The rows hold 14 crystals of two elements. Their bulk moduli are calculated values, obtained with r2SCAN in the unnamed plane-wave code. The mean atomic masses need no calculation. The formulas fix them.

\begin{tabular}{lrrr}
\hline
crystal & structure & mean atomic mass (u) & bulk modulus (GPa) \\
\hline
TlF & Pbcm & 112 & 12 \\
PbF4 & I4/mmm & 57 & 26 \\
Li2S & antifluorite & 15 & 42 \\
SrF2 & fluorite & 42 & 74 \\
MgCu2 & Fd-3m & 50 & 104 \\
Ti3Al & P-6m2 & 43 & 117 \\
RhBi & P6\_3/mmc & 156 & 127 \\
Zr2Si & I4/mcm & 70 & 131 \\
PtSb & P6\_3/mmc & 158 & 137 \\
TiCu & P4/nmm & 56 & 144 \\
AlPd & CsCl type & 67 & 170 \\
BeCo & Pm-3m & 34 & 207 \\
NbO2 & P4\_2/mnm & 42 & 257 \\
MoIr3 & P6\_3/mmc & 168 & 364 \\
\hline
\end{tabular}

- The bulk modulus does not follow the mean atomic mass in any clear way.
- The bulk modulus ranges from 12 GPa for TlF to 364 GPa for MoIr3.
- The 3 crystals that contain fluorine have a mean bulk modulus of 37 GPa. The others average 164 GPa.